Computed maximum gap near the Fermi level and substitution energy for point defects in crystals that contain molybdenum

Calculated with r2SCAN+D3(BJ) in GPAW 26.7.0, the maximum gap near the Fermi level and substitution energy of 16 point defects in crystals that contain molybdenum are summarized in the following table.

```
crystal,crystal structure,defect,max. gap near the Fermi level (eV),substitution energy (eV)
W3MoS8,Pmm2,"Nb-doped, cell of 24 atoms",0.507,-0.847
WMo3Se4S4,R3m,"Sb-doped, cell of 24 atoms",0.500,2.083
W2Mo2Se7S,Pm,"As-doped, cell of 24 atoms",0.693,1.557
WMoSe4,P-6m2,"Sb-doped, cell of 24 atoms",0.914,4.614
W3MoTe8,Pmm2,"Bi-doped, cell of 24 atoms",0.606,1.568
WMoS4,P-6m2,"Nb-doped, cell of 24 atoms",0.367,-0.845
WMoTeS3,P3m1,"Se-doped, cell of 24 atoms",0.581,0.520
MoSe2,P6_3/mmc,"Zr-doped, cell of 24 atoms",0.523,-0.745
MoSeS,P-6m2,"Sb-doped, cell of 24 atoms",0.362,4.864
W3MoTe2Se6,Pmm2,"I-doped, cell of 24 atoms",0.717,1.097
WMo3S8,Pmm2,"Br-doped, cell of 24 atoms",0.587,1.573
Mo2TeS3,P3m1,"Se-doped, cell of 24 atoms",0.383,-0.988
WMoSeS3,P3m1,"Ta-doped, cell of 24 atoms",0.756,-0.813
W2Mo2Se3S5,P3m1,"Sb-doped, cell of 36 atoms",0.279,2.922
MoS2,P6_3/mmc,"Cr-doped, cell of 24 atoms",0.646,1.180
WMoTe2Se2,P3m1,"V-doped, cell of 24 atoms",0.284,-0.559
```

The maximum gap near the Fermi level ranges from 0.279 eV for Sb-doped W2Mo2Se3S5 to 0.914 eV for Sb-doped WMoSe4. In the present data, substitution energy and maximum gap near the Fermi level vary largely independently of each other. Only neutral defects are treated, and their energies correspond to atoms exchanged with the pure elements.